**Computed maximum atomic spin moment, distance to the site's neighbours, maximum gap near the Fermi level and change in volume per atom of selected point defects in crystals that contain zinc**

The table below gives the maximum atomic spin moment, distance to the site's neighbours, maximum gap near the Fermi level and change in volume per atom of 7 point defects in crystals that contain zinc, which I calculated with PBE in VASP.

```
crystal	crystal structure	defect	max. spin moment of an atom (μB)	mean distance to neighbours (Å)	max. gap near the Fermi level (eV)	change in volume (%)
ZnGeO3	R-3	25% Cr	2.02	1.935	1.155	-0.304
MgZn5O6	R3	Cu-doped, cell of 24 atoms	0.58	2.009	0.453	-0.176
MgZnO2	P-4m2	N-doped, cell of 32 atoms	0.48	2.023	1.124	0.579
ZnGa2O4	spinel	6.25% N	0.39	2.007	1.623	0.391
MgZnF4	P-42_1m	Sb-doped, cell of 24 atoms	0.34	2.341	3.290	6.354
MgZn4Se4S	R3m	As-doped, cell of 30 atoms	0.26	2.521	0.875	0.129
TiZnO3	R-3	Bi-doped, cell of 40 atoms	0.15	2.248	1.568	3.297
```

As-doped MgZn4Se4S has the largest distance to the site's neighbours in the table, at 2.521 Å, and ZnGeO3 with 25% Cr the smallest, at 1.935 Å. As a rule, a larger maximum atomic spin moment goes with a smaller distance to the site's neighbours here, with some exceptions. The tendency does not hold for Cu-doped MgZn5O6 and ZnGa2O4 with 6.25% N. Although Cu-doped MgZn5O6 has the larger maximum atomic spin moment, 0.58 μB compared with 0.39 μB, its distance to the site's neighbours of 2.009 Å is larger than the 2.007 Å of ZnGa2O4 with 6.25% N.